Results for single layers: ionisation energy and minimum direct gap

Below you find the ionisation energy and minimum direct gap for 14 single layers. The numbers are calculated values. We used HSE06+D3(BJ) in VASP 6.6.1. The crystal structures were relaxed beforehand with a different method, PBE.

```
crystal  ionisation energy (eV)  minimum direct gap (eV)
Sb2Te3                    5.222                    1.217
In2Te3                    5.354                    1.441
GaGeTe                    5.355                    1.447
GeSnI4                    6.314                    3.032
LiCuBr2                   6.765                    4.060
GaS                       6.816                    3.449
GaI3                      6.875                    2.352
AlI3                      6.901                    3.356
InI3                      7.130                    2.859
GeSnS4                    7.172                    1.993
BiI3                      7.221                    3.442
CdSiCl6                   8.585                    5.231
CdGeCl6                   8.763                    3.953
CdSnCl6                   8.984                    4.335
```

The largest minimum direct gap belongs to CdSiCl6 (5.231 eV). The smallest minimum direct gap belongs to Sb2Te3 (1.217 eV). Crystals with a larger minimum direct gap tend to have a higher ionisation energy as well. LiCuBr2 and GeSnS4 break the pattern. LiCuBr2 has the larger minimum direct gap, at 4.060 eV against 1.993 eV. Its ionisation energy, 6.765 eV, is lower than the 7.172 eV of GeSnS4. The mean minimum direct gap is 1.368 eV for the 3 crystals that contain tellurium. It is 3.460 eV for all the others.